**Results for crystals that contain chromium: Fermi velocity and formation energy**

Here are 13 crystals that contain chromium with their Fermi velocity and formation energy, calculated with r2SCAN using the unnamed code.

```json
[
  {"crystal": "CrP (NiAs type)", "mean Fermi velocity (×10⁵ m/s)": 3.8, "formation energy (eV/atom)": -0.410},
  {"crystal": "ZrCrN2 (P4/mmm)", "mean Fermi velocity (×10⁵ m/s)": 6.0, "formation energy (eV/atom)": -1.316},
  {"crystal": "TaCrC2 (P4/mmm)", "mean Fermi velocity (×10⁵ m/s)": 6.0, "formation energy (eV/atom)": -0.362},
  {"crystal": "ZrCrN2 (P-3m1)", "mean Fermi velocity (×10⁵ m/s)": 5.3, "formation energy (eV/atom)": -1.093},
  {"crystal": "NbCrC2 (P-6m2)", "mean Fermi velocity (×10⁵ m/s)": 3.2, "formation energy (eV/atom)": -0.007},
  {"crystal": "TiCrCN (R3m)", "mean Fermi velocity (×10⁵ m/s)": 3.7, "formation energy (eV/atom)": -0.942},
  {"crystal": "HfCrCN (P3m1)", "mean Fermi velocity (×10⁵ m/s)": 3.1, "formation energy (eV/atom)": -0.420},
  {"crystal": "CrMoC2 (P4/mmm)", "mean Fermi velocity (×10⁵ m/s)": 4.9, "formation energy (eV/atom)": 0.039},
  {"crystal": "Cr2Al (I4/mmm)", "mean Fermi velocity (×10⁵ m/s)": 3.0, "formation energy (eV/atom)": 0.032},
  {"crystal": "Cr2Tl (I4/mmm)", "mean Fermi velocity (×10⁵ m/s)": 3.5, "formation energy (eV/atom)": 0.786},
  {"crystal": "Ti2CrPt (Heusler)", "mean Fermi velocity (×10⁵ m/s)": 3.0, "formation energy (eV/atom)": -0.523},
  {"crystal": "TiCrC2 (R-3m)", "mean Fermi velocity (×10⁵ m/s)": 3.1, "formation energy (eV/atom)": -0.424},
  {"crystal": "NbCrMo (P3m1)", "mean Fermi velocity (×10⁵ m/s)": 6.4, "formation energy (eV/atom)": 0.162}
]
```

No clear link shows up between the Fermi velocity and the formation energy in this set.